### Computed change in volume per atom and maximum gap near the Fermi level for a set of point defects in crystals that contain oxygen

The table below lists the change in volume per atom and maximum gap near the Fermi level of 14 point defects in crystals that contain oxygen, all calculated with PBE in the unnamed plane-wave code.

```
crystal,crystal structure,defect,change in volume (%),max. gap near the Fermi level (eV)
MgZnW2O8,P2,"P-doped, cell of 24 atoms",14.916,0.9
Rh2O3,R-3c,16.7% P,9.517,0.3
LaGd3O6,Pm,"As-doped, cell of 30 atoms",6.267,1.6
LiAuO,I4/mmm,8.33% Pb,5.252,0.7
Ba2SrZr2SnO9,Cmmm,"F-doped, cell of 30 atoms",3.176,2.7
MgZn7O8,Pm,"F-doped, cell of 32 atoms",1.974,0.9
ZrHfSi2O8,I-4m2,"Bi-doped, cell of 48 atoms",1.909,3.7
Al3GaO6,Cm,"Si-doped, cell of 40 atoms",1.444,3.5
Ga3InO6,Cm,"N-doped, cell of 30 atoms",0.770,1.3
AlGa3O6,Cm,"Si-doped, cell of 30 atoms",0.681,2.4
AlGa2InO6,Cm,"Si-doped, cell of 30 atoms",0.528,2.0
HfO2,Pbca,6.25% Zr,0.114,3.9
TaNbO5,Immm,"Ti-doped, cell of 28 atoms",-0.663,1.9
Y2Si2O7,C2/m,"In-doped, cell of 44 atoms",-0.927,4.1
```

At 14.916 %, the change in volume per atom of P-doped MgZnW2O8 is largest among these crystals, and at -0.927 %, that of In-doped Y2Si2O7 is smallest. In these crystals, a larger maximum gap near the Fermi level generally goes along with a smaller change in volume per atom. The trend does not hold for every pair. For Bi-doped ZrHfSi2O8 the maximum gap near the Fermi level is 3.7 eV, larger than the 1.9 eV of Ti-doped TaNbO5, but the change in volume per atom of Bi-doped ZrHfSi2O8 is 1.909 %, which is larger than the -0.663 % found for Ti-doped TaNbO5.